# Table: formation energy and density of states near the Fermi level of crystals of three elements

Calculations with PBEsol in GPAW 26.7.0 gave the formation energy and density of states near the Fermi level listed here. The table holds 11 crystals of three elements. Note on the mass column: it is taken from the formula, not from the calculations.

| crystal | structure | mean atomic mass (u) | formation energy (eV/atom) | DOS within 0.2 eV of the Fermi level (states/eV per atom) |
|---|---|---|---|---|
| HfTiC2 | R-3m | 62.59 | −0.904 | 0.1 |
| SiSn3Pb2 | P3m1 | 133.10 | 0.208 | 0.2 |
| Au2SbCl | R3m | 137.79 | 0.046 | 0.3 |
| Zr4CN3 | I4/mmm | 52.37 | −1.744 | 0.3 |
| Na2AuSn | F-43m | 90.41 | −0.280 | 0.3 |
| Ni3Sn2Bi2 | C2/m | 118.78 | −0.127 | 0.5 |
| BePt2Ge | Heusler | 117.95 | −0.337 | 0.5 |
| V3Te2Se | P-6m2 | 81.17 | −0.107 | 0.9 |
| MgCo3O4 | P3m1 | 33.14 | −1.074 | 0.9 |
| Ti2AgPd | Pmm2 | 77.51 | −0.248 | 1.2 |
| HfCoSi | half-Heusler | 88.50 | −0.611 | 1.4 |

SiSn3Pb2 has the highest formation energy, at 0.208 eV/atom. Zr4CN3 has the lowest, at −1.744 eV/atom. Sort the crystals by mean atomic mass. The formation energy then mostly rises along the list. So a higher mean atomic mass tends to go with a higher formation energy. The tendency does not hold for BePt2Ge and V3Te2Se. The mean atomic mass is 117.95 u for BePt2Ge and 81.17 u for V3Te2Se. The formation energy is −0.337 eV/atom for BePt2Ge and −0.107 eV/atom for V3Te2Se, so lower for BePt2Ge. Group the crystals. 3 of them contain tin, with a mean formation energy of −0.066 eV/atom. The others give a mean of −0.622 eV/atom.